Crystals of space group I4/mmm that contain chlorine: calculated band gap, mean nearest-neighbour distance and effective electron mass

Calculations with PBE in VASP 6.6.1 supply the band gap, mean nearest-neighbour distance and effective electron mass of the 9 crystals of space group I4/mmm that contain chlorine gathered in the following table.

| crystal | band gap (eV) | mean nearest-neighbour distance (Å) | electron mass (mₑ) |
|---|---|---|---|
| Cs2InBiBr4Cl2 | 0.949 | 3.10 | 0.19 |
| Na5Br4Cl | 4.164 | 2.93 | 0.34 |
| Li5Br4Cl | 5.068 | 2.64 | 0.37 |
| Na4BrCl3 | 4.708 | 2.85 | 0.38 |
| Cs2SnI4Cl2 | 0.629 | 3.04 | 0.40 |
| K5Br4Cl | 4.364 | 3.28 | 0.40 |
| CsRb3Br2Cl2 | 4.442 | 3.45 | 0.41 |
| Na2Li4CdCl8 | 4.161 | 2.68 | 0.51 |
| SrPb2Cl6 | 2.010 | 2.79 | 1.02 |

No clear connection between the band gap and the effective electron mass appears in these data.

Calculations with PBE usually give band gaps smaller than those measured.